## Calculated outward shift of the neighbours and maximum shift of a host atom of point defects in crystals that contain germanium

For this exercise we take 9 point defects in crystals that contain germanium and tabulate their outward shift of the neighbours and maximum shift of a host atom. Every value was calculated with GFN1-xTB, using tblite.

| crystal | crystal structure | defect | mean outward shift of neighbours (Å) | max. shift of a host atom (Å) |
|---|---|---|---|---|
| Si5GeSn2 | Pmm2 | Si-on-Ge antisite, cell of 32 atoms | -0.059 | 0.14 |
| Si2GeSn | Pmm2 | Sn-on-Si antisite (next to 2 Si and 2 Sn), +2% biaxial strain in the (001) plane, cell of 32 atoms | 0.196 | 0.23 |
| Ge2Sn | P-3m1 | Sn-on-Ge antisite (next to 4 Ge), cell of 24 atoms | 0.128 | 0.17 |
| Ge3C | P3m1 | C-on-Ge antisite (next to 3 C), cell of 36 atoms | -0.662 | 0.76 |
| Ge7Sn | I-42m | Sn-on-Ge antisite (site 2 of 3), cell of 32 atoms | 0.142 | 0.15 |
| Co4Si3Ge | R3 | Co vacancy (next to 6 Co, 1 Ge and 6 Si), cell of 31 atoms | -0.015 | 0.08 |
| SiGe11 | Cm | Si-on-Ge antisite (site 11 of 11), cell of 24 atoms | -0.028 | 0.03 |
| Ge3Sn | R3m | Sn-on-Ge antisite (next to 3 Ge and 1 Sn), cell of 28 atoms | 0.142 | 0.15 |
| Si3Ge4Sn | Cm | Si-on-Ge antisite (site 2 of 4), cell of 32 atoms | -0.037 | 0.05 |

In this table there is no clear relation between the maximum shift of a host atom and the outward shift of the neighbours. Looking down the outward shift of the neighbours column, the values run from -0.662 Å for the C-on-Ge antisite in Ge3C up to 0.196 Å for the Sn-on-Si antisite in Si2GeSn. The 6 crystals that contain tin have a mean outward shift of the neighbours of 0.085 Å, while the others average -0.235 Å.